# Calculated densities of crystals of space group P-6m2

The densities of 10 crystals of space group P-6m2 are given below. These values come from calculations with PBEsol in GPAW. Note on the mass column: it comes from the formula alone, not from the calculations.

| crystal | density (g/cm³) | mean atomic mass (u) |
|---|---|---|
| TiNbAlC | 5.37 | 45 |
| La2Be3P4 | 3.63 | 48 |
| Ti7V | 4.92 | 48 |
| ZrCo6Si3Ge3 | 7.77 | 57 |
| Cu3AsP | 5.82 | 59 |
| Ni8SiGe3 | 8.79 | 60 |
| TiCo6Mo | 9.33 | 62 |
| HfCo6Si2Ge4 | 9.04 | 68 |
| InNi3CuAg | 9.66 | 77 |
| InAgSb2 | 7.57 | 117 |

The highest density in the table belongs to InNi3CuAg, at 9.66 g/cm³. The lowest belongs to La2Be3P4, at 3.63 g/cm³. Compare any two crystals in the table. In most cases, the one with the higher density also has the higher mean atomic mass. An example against the trend is TiCo6Mo compared with InAgSb2. With 9.33 g/cm³ against 7.57 g/cm³, TiCo6Mo has the higher density. Its mean atomic mass, however, is lower: 62 u against 117 u. The atoms of InAgSb2 take up more room, 25.575 Å³ per atom against 11.072 Å³ for TiCo6Mo. This is why InAgSb2 is the less dense crystal. Its heavier atoms are not enough to change that. Density depends only on mass and volume per atom. We now average the density over two groups. For the 3 crystals that contain cobalt, the mean is 8.71 g/cm³. For all others it is 6.54 g/cm³.